For 8 films that contain hafnium, the band gap and ionisation energy given below were calculated with PBEsol using SIESTA. Before these calculations, the crystal structures had been relaxed with r2SCAN.

| crystal | crystal structure | film | band gap (eV) | ionisation energy (eV) |
|---|---|---|---|---|
| Na2HfZnO4(010) | C2/m | 7.8 Å | 1.72 | 3.942 |
| ZrHfSe4(010) | P2_1/m | 4.0 Å | 1.51 | 5.877 |
| Y2HfO5(001) | Cmcm | 10.8 Å | 3.49 | 4.371 |
| ZrHfO4(010) | Pc | 15.1 Å | 3.48 | 6.880 |
| HfO2(100) | Pca2_1 | 10.4 Å | 4.10 | 6.996 |
| HfTiO4(001) | C2/m | 19.4 Å | 3.13 | 6.667 |
| BaHfAs2(11-20) | R-3m | 8.0 Å | 0.31 | 3.116 |
| HfNbNO3(100) | P2_1 | 5.0 Å | 2.28 | 6.794 |

HfO2(100) has the largest band gap in the table, 4.10 eV, and BaHfAs2(11-20) the smallest, 0.31 eV. Comparing any two crystals, the one with the higher ionisation energy usually has the larger band gap too. For HfNbNO3(100) and Y2HfO5(001), the ionisation energy is 6.794 eV and 4.371 eV, and the band gap is 2.28 eV and 3.49 eV. Here the crystal with the higher ionisation energy has the smaller band gap, against the tendency.